## Table of outward shift of the neighbours, maximum shift of a host atom and density of states near the Fermi level for point defects in crystals that contain silicon

8 point defects in crystals that contain silicon with their outward shift of the neighbours, maximum shift of a host atom and density of states near the Fermi level, calculated with r2SCAN in VASP 6.6.1.

\begin{tabular}{lrrrrr}
\hline
crystal & crystal structure & defect & mean outward shift of neighbours (Å) & max. shift of a host atom (Å) & DOS within 0.4 eV of the Fermi level (states/eV per atom) \\
\hline
Hf5Si2C3 & R-3m & Si vacancy, cell of 29 atoms & -0.02 & 0.07 & 0.307 \\
WMoSiC & P3m1 & C vacancy, cell of 35 atoms & 0.06 & 0.10 & 0.470 \\
W3MoSi7Ge & Pm & Si vacancy (site 6 of 7), cell of 23 atoms & -0.02 & 0.11 & 0.363 \\
Si7C & P-43m & Si-on-C antisite, cell of 32 atoms & 0.35 & 0.35 & 0.030 \\
NbSiC2 & R3m & Si vacancy, cell of 27 atoms & 0.37 & 0.41 & 0.289 \\
Si4GeC & P3m1 & Si vacancy (site 3 of 4), cell of 23 atoms & 0.27 & 0.47 & 0.173 \\
Si2Sn & P3m1 & Sn vacancy (site 1 of 4), cell of 35 atoms & -0.70 & 0.78 & 0.202 \\
Si3C & P3m1 & C vacancy (site 2 of 2), cell of 31 atoms & -0.28 & 1.39 & 0.152 \\
\hline
\end{tabular}

On the whole, the larger the maximum shift of a host atom, the lower the density of states near the Fermi level. Against the trend, the Sn vacancy in Si2Sn has a larger maximum shift of a host atom than the Si-on-C antisite in Si7C, 0.78 Å against 0.35 Å, while its density of states near the Fermi level of 0.202 states/eV per atom is higher than the 0.030 states/eV per atom of the Si-on-C antisite in Si7C. Maximum shift of a host atom is largest for the C vacancy in Si3C (1.39 Å) and smallest for the Si vacancy in Hf5Si2C3 (0.07 Å).